This table covers 14 films that contain indium. Their surface energy and mean nearest-neighbour distance were calculated in UPET 0.3.1 at the PET-MAD-S 1.6 level.

```json
[
  {"crystal": "InSb(110)", "crystal structure": "zinc blende", "film": "11.6 Å", "surface energy (J/m²)": 0.47, "mean nearest-neighbour distance (Å)": 2.815},
  {"crystal": "GaIn3Sb4(010)", "crystal structure": "Cm", "film": "6.9 Å", "surface energy (J/m²)": 0.50, "mean nearest-neighbour distance (Å)": 2.738},
  {"crystal": "AlIn2Sb3(11-20)", "crystal structure": "P3m1", "film": "9.0 Å", "surface energy (J/m²)": 0.50, "mean nearest-neighbour distance (Å)": 2.734},
  {"crystal": "Al2GaInSb4(11-20)", "crystal structure": "R3m", "film": "8.8 Å", "surface energy (J/m²)": 0.56, "mean nearest-neighbour distance (Å)": 2.673},
  {"crystal": "GaIn4As3P2(100)", "crystal structure": "Imm2", "film": "6.4 Å", "surface energy (J/m²)": 0.69, "mean nearest-neighbour distance (Å)": 2.540},
  {"crystal": "In3As2P(100)", "crystal structure": "Imm2", "film": "4.3 Å", "surface energy (J/m²)": 0.52, "mean nearest-neighbour distance (Å)": 2.537},
  {"crystal": "AlInSbAs(11-20)", "crystal structure": "P3m1", "film": "6.5 Å", "surface energy (J/m²)": 0.57, "mean nearest-neighbour distance (Å)": 2.529},
  {"crystal": "AlIn2As3(010)", "crystal structure": "Imm2", "film": "12.6 Å", "surface energy (J/m²)": 0.59, "mean nearest-neighbour distance (Å)": 2.521},
  {"crystal": "InSb2P3(11-20)", "crystal structure": "P-6m2", "film": "9.2 Å", "surface energy (J/m²)": 0.17, "mean nearest-neighbour distance (Å)": 2.495},
  {"crystal": "AlInAsP(11-20)", "crystal structure": "P3m1", "film": "4.1 Å", "surface energy (J/m²)": 0.56, "mean nearest-neighbour distance (Å)": 2.390},
  {"crystal": "Al2GaIn2P5(11-20)", "crystal structure": "R3m", "film": "8.0 Å", "surface energy (J/m²)": 0.80, "mean nearest-neighbour distance (Å)": 2.374},
  {"crystal": "Al2GaInP4(010)", "crystal structure": "Cm", "film": "7.9 Å", "surface energy (J/m²)": 0.86, "mean nearest-neighbour distance (Å)": 2.358},
  {"crystal": "InN(110)", "crystal structure": "zinc blende", "film": "8.8 Å", "surface energy (J/m²)": 1.51, "mean nearest-neighbour distance (Å)": 2.115},
  {"crystal": "Sc2InN3(11-20)", "crystal structure": "P3m1", "film": "3.4 Å", "surface energy (J/m²)": 1.47, "mean nearest-neighbour distance (Å)": 2.002}
]
```

- The largest mean nearest-neighbour distance in the table belongs to InSb(110) (2.815 Å), the smallest to Sc2InN3(11-20) (2.002 Å).
- Broadly, a higher surface energy goes with a smaller mean nearest-neighbour distance in this set.
- Despite a surface energy of 0.56 J/m², higher than the 0.17 J/m² of InSb2P3(11-20), Al2GaInSb4(11-20) has a mean nearest-neighbour distance of 2.673 Å, which is larger than the 2.495 Å of InSb2P3(11-20).
- A further case is GaIn4As3P2(100) against AlInAsP(11-20). With 0.69 J/m², GaIn4As3P2(100) has the higher surface energy (against 0.56 J/m²), but its mean nearest-neighbour distance is larger, at 2.540 Å compared with 2.390 Å.